Listed below are the maximum gap near the Fermi level and defect formation energy of 19 point defects in crystals that contain nitrogen. All values were calculated with PBE in CP2K 2026.2.

| crystal | crystal structure | defect | max. gap near the Fermi level (eV) | defect formation energy (eV) |
|---|---|---|---|---|
| ScGaN2 | Cm | O interstitial, +1% biaxial strain in the (11-20) plane, cell of 33 atoms | 1.85 | -0.318 |
| MgPbC2N4 | C2/m | Mg vacancy, cell of 31 atoms | 1.17 | 5.294 |
| Hf3N4 | I-43d | Hf vacancy, cell of 27 atoms | 1.37 | 2.606 |
| Al6C3N2 | R-3m | N-on-Al antisite (next to 1 C and 3 N), cell of 33 atoms | 0.89 | 5.223 |
| Si2N2O | Cmc2_1 | Si vacancy, cell of 29 atoms | 4.68 | 12.012 |
| Si5GeN8 | Pm | N vacancy (site 3 of 8), cell of 27 atoms | 1.25 | 5.246 |
| AgNO3 | R3c | N vacancy, cell of 39 atoms | 0.75 | 2.329 |
| Si3Ge3N8 | Imm2 | N vacancy (site 3 of 4), cell of 27 atoms | 0.73 | 3.891 |
| Sc3In2N5 | C2/m | N vacancy (next to 1 In and 5 Sc), cell of 29 atoms | 0.79 | 2.937 |
| Sc2AlInN4 | Pmmm | In-on-Sc antisite, cell of 32 atoms | 1.19 | 4.781 |
| Ge2N2O | Cmc2_1 | Li interstitial, cell of 31 atoms | 2.22 | -0.816 |
| Mg2SiGeN4 | Pc | N vacancy (site 3 of 4), cell of 31 atoms | 1.79 | 3.998 |
| Si2GeN4 | P2_1/m | Ge-on-Si antisite (site 2 of 2), cell of 28 atoms | 3.51 | 2.601 |
| YSc6AlN8 | C2/m | N vacancy (next to 5 Sc and 1 Y), cell of 31 atoms | 0.55 | 3.427 |
| Si3N4 | P31c | N vacancy (site 1 of 4), cell of 27 atoms | 1.45 | 3.505 |
| ScAl3N4 | Pm-3m | N vacancy (next to 6 Al), cell of 31 atoms | 2.20 | 5.481 |
| YSc2N3 | C2/m | Li interstitial, cell of 25 atoms | 0.24 | 2.437 |
| NiN2O6 | Pa-3 | Ni vacancy, cell of 35 atoms | 1.38 | 3.059 |
| Al3InN4 | Pm | N vacancy (site 3 of 4), cell of 31 atoms | 2.35 | 4.049 |

Among these crystals, the Si vacancy in Si2N2O has the highest defect formation energy, at 12.012 eV, and the Li interstitial in Ge2N2O the lowest defect formation energy, at -0.816 eV. No clear relation between defect formation energy and maximum gap near the Fermi level appears in these data. Energies are reported for neutral defects, taking the pure elements as the source and sink of atoms.